# Crystals of space group Cm compared by mean nearest-neighbour distances

We calculated the mean nearest-neighbour distances for 14 crystals of space group Cm, using PET-OMAD-S+D3(BJ) in UPET, and collected the results in the table that follows. We didn't calculate the mean atomic mass. You can read it off the chemical formula.

| crystal | mean atomic mass (u) | mean nearest-neighbour distance (Å) |
|---|---|---|
| Al2GaInSb4 | 90.69 | 2.6406 |
| WTeS | 114.50 | 2.4831 |
| Mo4Se7S | 80.72 | 2.4703 |
| ZnCdSe2 | 83.93 | 2.4651 |
| MoSeS | 68.99 | 2.4196 |
| YSc3InN5 | 40.86 | 2.2084 |
| Sc3AlInN5 | 34.67 | 2.1413 |
| Al4B3P7 | 25.51 | 2.0864 |
| Sc2Al3Ga2N7 | 29.17 | 2.0186 |
| ScGa2In3N6 | 51.08 | 2.0086 |
| Na2Li2VInO6 | 26.80 | 1.8406 |
| Li4VInO6 | 24.13 | 1.7952 |
| Sc2AlGaB2N6 | 24.36 | 1.7339 |
| GaB5P2N4 | 20.15 | 1.5673 |

The mean nearest-neighbour distance and the mean atomic mass go the same way on the whole, in that the larger the one, the higher the other, as a rule rather than without fail. An exception is Sc3AlInN5: its mean nearest-neighbour distance is larger than that of ScGa2In3N6 (2.1413 Å against 2.0086 Å), yet its mean atomic mass is lower (34.67 u against 51.08 u). If you run down the column, Al2GaInSb4 has the largest mean nearest-neighbour distance at 2.6406 Å, and GaB5P2N4 has the smallest at 1.5673 Å.